For 11 crystals of two elements, the table gives the effective electron mass, mean nearest-neighbour distance and effective hole mass. These are calculated values, obtained with r2SCAN+D3(BJ) in VASP 6.6.1. Unlike the other columns, the mean atomic mass needs no calculation of this kind, since the formula alone fixes it.

```
crystal             electron mass (mₑ)  mean nearest-neighbour distance (Å)  hole mass (mₑ)  mean atomic mass (u)
As2O3 (Fd-3m)                     1.31                                1.805           3.217                 39.57
TeI4 (I4_1/amd)                   1.11                                2.870           1.484                127.04
AsI3 (R-3)                        0.69                                2.669           1.334                113.91
RbN3 (P4/mmm)                     0.63                                1.653           2.143                 31.87
WS2 (R3m)                         0.57                                2.405           0.639                 82.65
GaS (P6_3mc)                      0.50                                2.326           0.471                 50.89
HfSe2 (CdI2 type)                 0.49                                2.662           0.326                112.14
HBr (Cmc2_1)                      0.39                                1.450           1.227                 40.46
SnSe2 (CdI2 type)                 0.33                                2.713           0.928                 92.22
Ga2Se5 (C2/m)                     0.23                                2.421           0.730                 76.33
ZnSe (zinc blende)                0.13                                2.440           0.281                 72.18
```

As a rule of thumb, a larger effective electron mass goes with a larger effective hole mass in this table, with some exceptions. One exception: WS2 has a larger effective electron mass than HBr (0.57 mₑ against 0.39 mₑ), while its effective hole mass is smaller (0.639 mₑ against 1.227 mₑ). Compare also GaS with SnSe2: with 0.50 mₑ against 0.33 mₑ, the effective electron mass of GaS is larger, and still the effective hole mass of GaS is smaller, at 0.471 mₑ against 0.928 mₑ for SnSe2. The effective hole mass is largest for As2O3, at 3.217 mₑ, and smallest for ZnSe, at 0.281 mₑ.